Calculated minimum direct gap, electron affinity and ionisation energy for films with (110) faces

Calculated with PBEsol in SIESTA: minimum direct gap, electron affinity and ionisation energy for 8 films with (110) faces. All structures had been relaxed with r2SCAN before these calculations.

```
crystal	crystal structure	film	minimum direct gap (eV)	electron affinity (eV)	ionisation energy (eV)
BaO2(110)	I4/mmm	10.7 Å	2.363	0.4	2.769
SiC(110)	zinc blende	6.2 Å, H-capped	2.393	2.8	5.159
AlN(110)	zinc blende	12.4 Å	2.850	2.9	5.648
MgZn4O5(110)	I4/mmm	8.5 Å	1.564	3.4	4.747
ZrSiO4(110)	I4_1/amd	9.4 Å	4.258	3.7	7.722
AlGa2As3(110)	Cmc2_1	11.8 Å	1.506	3.7	5.056
Si(110)	Ia-3	9.3 Å, H-capped	0.576	3.9	4.524
AlAs(110)	zinc blende	12.1 Å	1.588	4.3	5.276
```

The highest ionisation energy belongs to ZrSiO4(110) (7.722 eV), the lowest ionisation energy to BaO2(110) (2.769 eV). Crystals with a higher ionisation energy mostly have a larger minimum direct gap, with some exceptions. AlGa2As3(110) and BaO2(110) go against this: AlGa2As3(110) has the higher ionisation energy (5.056 eV against 2.769 eV) but the smaller minimum direct gap (1.506 eV against 2.363 eV).